### Calculated effective electron mass and band gap of crystals of space group C2

Set out below are the effective electron mass and band gap of 12 crystals of space group C2. Every value was calculated with GPAW, using PBEsol.

```json
[
  {"crystal": "MgZn3Si4O12", "electron mass (mₑ)": 0.42, "band gap (eV)": 3.71},
  {"crystal": "YInSi2O7", "electron mass (mₑ)": 0.46, "band gap (eV)": 3.66},
  {"crystal": "Y4TaNb2SbO16", "electron mass (mₑ)": 2.64, "band gap (eV)": 3.27},
  {"crystal": "Li6HS2Br", "electron mass (mₑ)": 0.51, "band gap (eV)": 3.05},
  {"crystal": "ZnGa2Se2S2", "electron mass (mₑ)": 0.17, "band gap (eV)": 1.77},
  {"crystal": "SiSnS4", "electron mass (mₑ)": 0.62, "band gap (eV)": 1.60},
  {"crystal": "TaNbAl2S8", "electron mass (mₑ)": 0.73, "band gap (eV)": 1.45},
  {"crystal": "Si2SnS6", "electron mass (mₑ)": 0.44, "band gap (eV)": 1.43},
  {"crystal": "ZrHfTeSeS2", "electron mass (mₑ)": 1.26, "band gap (eV)": 1.16},
  {"crystal": "ZrHfSn2Se8", "electron mass (mₑ)": 0.63, "band gap (eV)": 0.84},
  {"crystal": "WGe3O8", "electron mass (mₑ)": 0.84, "band gap (eV)": 0.69},
  {"crystal": "AlGa3Ag4Se8", "electron mass (mₑ)": 0.06, "band gap (eV)": 0.42}
]
```

The effective electron mass ranges from 0.06 mₑ for AlGa3Ag4Se8 to 2.64 mₑ for Y4TaNb2SbO16. Within this table, the band gap and the effective electron mass show no clear relation to one another. Calculations of this kind do not reveal whether all of these crystals can actually be made, and some of them exist only on paper.